This table holds minimum direct gap and ionisation energy for 7 films that contain silicon. The calculations used SCAN as implemented in GPAW. All crystal structures had been relaxed with PBEsol before these calculations.

\begin{tabular}{lrrrr}
\hline
crystal & crystal structure & film & minimum direct gap (eV) & ionisation energy (eV) \\
\hline
CsSi(001) & Cmcm & 7.8 Å & 0.415 & 2.324 \\
Si2Ge(11-20) & P-3m1 & 5.8 Å, H-capped & 1.706 & 4.970 \\
Si5Sn(11-20) & P3m1 & 5.9 Å, H-capped & 1.718 & 5.029 \\
Si3Ge4C(010) & Cm & 3.8 Å & 0.752 & 5.143 \\
SiC(10-10) & wurtzite & 13.3 Å, H-capped & 3.385 & 5.147 \\
SiO2(0001) & P3\_221 & 16.4 Å & 4.485 & 8.709 \\
SiGeO4(100) & P-42\_1m & 8.6 Å & 3.571 & 8.867 \\
\hline
\end{tabular}

Where the ionisation energy is higher, the minimum direct gap is usually larger too. Not all crystals follow this. Si3Ge4C(010) has a higher ionisation energy than Si2Ge(11-20), 5.143 eV against 4.970 eV. Its minimum direct gap, 0.752 eV, is still smaller than the 1.706 eV of Si2Ge(11-20). Si3Ge4C(010) and SiC(10-10) have nearly the same ionisation energy (5.143 eV and 5.147 eV). Their minimum direct gap differs clearly: 0.752 eV against 3.385 eV.